For 10 crystals of space group Pm that contain arsenic, the transverse speed of sound and lattice parameter a were obtained from MACE-MPA-0+D3(BJ) calculations carried out with MACE 0.3.16, and the results are collected in the following table.

```
crystal	transverse speed of sound (km/s)	a (Å)
Cs3RbAs4O8	1.4	7.647
CsRb3As4O8	1.5	7.353
In3SbAs2	1.8	7.661
AlGaIn2Sb3As	2.0	6.246
Ga3SbAs2	2.3	7.144
GaIn3AsP3	2.4	7.175
Ga4Sb2AsP	2.6	6.781
Al3SbAs2	2.8	7.120
Al4Ga2As3P3	3.3	6.796
Li6AsPO8	3.8	4.920
```

A larger lattice parameter a is usually accompanied by a lower transverse speed of sound in this table. Not every pair follows the trend. Al3SbAs2, whose lattice parameter a is larger than that of AlGaIn2Sb3As (7.120 Å versus 6.246 Å), has a transverse speed of sound of 2.8 km/s, which is higher than the 2.0 km/s found for AlGaIn2Sb3As.